# Results for point defects in crystals that contain oxygen: maximum atomic spin moment and gap between filled and empty levels

Below are maximum atomic spin moment and gap between filled and empty levels of 9 point defects in crystals that contain oxygen. All values come from PBEsol calculations run in VASP.

| crystal | crystal structure | defect | max. spin moment of an atom (μB) | gap between filled and empty levels (eV) |
|---|---|---|---|---|
| HfTiO4 | Pmn2_1 | Cl-doped, cell of 24 atoms | 0.29 | 0.45 |
| ScTaO4 | Cmmm | P-doped, −3% biaxial strain in the (100) plane, cell of 24 atoms | 0.30 | 0.33 |
| TiNiO3 | R-3 | Ti vacancy, cell of 39 atoms | 1.48 | 0.00 |
| MgHfO3 | R3c | Hf vacancy, cell of 39 atoms | 0.55 | 0.00 |
| YAsO4 | I4_1/amd | Y interstitial, cell of 37 atoms | 0.14 | 0.06 |
| RbLaTiO4 | I4mm | N-doped, cell of 35 atoms | 0.53 | 0.00 |
| NaLiMn2O4 | Pmm2 | 25% Ni | 3.58 | 0.03 |
| ZrHfO4 | P-4m2 | Zr vacancy, cell of 47 atoms | 0.51 | 0.10 |
| LiMnRhO4 | Imma | Mn-on-Rh antisite, cell of 28 atoms | 2.63 | 0.00 |

In most cases a larger gap between filled and empty levels comes with a smaller maximum atomic spin moment. NaLiMn2O4 with 25% Ni and the Hf vacancy in MgHfO3 run against this: NaLiMn2O4 with 25% Ni has the larger gap between filled and empty levels (0.03 eV against 0.00 eV), yet its maximum atomic spin moment is larger, 3.58 μB against 0.55 μB.